This entry gives the calculated density and volume per atom for 14 crystals that contain oxygen, obtained with PBE in VASP. The formula of each crystal fixes its mean atomic mass, so this column is not a calculated result.

```
crystal	density (g/cm³)	volume per atom (Å³)	mean atomic mass (u)
Al2O3 (P2_1/m)	3.6	9.32	20.39
Al3BiO3 (R3m)	5.3	15.08	48.27
SiO2 (I-42d)	2.1	15.52	20.03
SiO3 (Im-3m)	3.7	8.51	19.02
AlO4 (P-43m)	2.4	12.63	18.20
KTaO3 (I4mm)	5.0	17.88	53.61
Al2O3 (P1)	2.7	12.61	20.39
Hf3Si2O (P-6m2)	10.2	16.55	101.27
CdH2O2 (I4/mmm)	6.5	7.46	29.28
KHf3O2 (P-3m1)	9.6	17.56	101.09
Cd2SnO3 (Cmmm)	6.7	16.07	65.25
BO2 (cubic Laves)	2.6	9.21	14.27
PbO2 (P4_2/nmc)	9.7	13.70	79.73
TaTlO2 (P6/mmm)	9.6	18.03	104.33
```

- In most pairs of crystals, the one with the larger volume per atom also has the higher mean atomic mass.
- AlO4 runs against this trend. Its volume per atom is larger than that of CdH2O2 (12.63 Å³ against 7.46 Å³), yet its mean atomic mass is lower (18.20 u against 29.28 u).
- With volumes per atom of 17.88 Å³ and 17.56 Å³, KTaO3 and KHf3O2 are close in volume per atom. Their mean atomic masses, 53.61 u and 101.09 u, are not.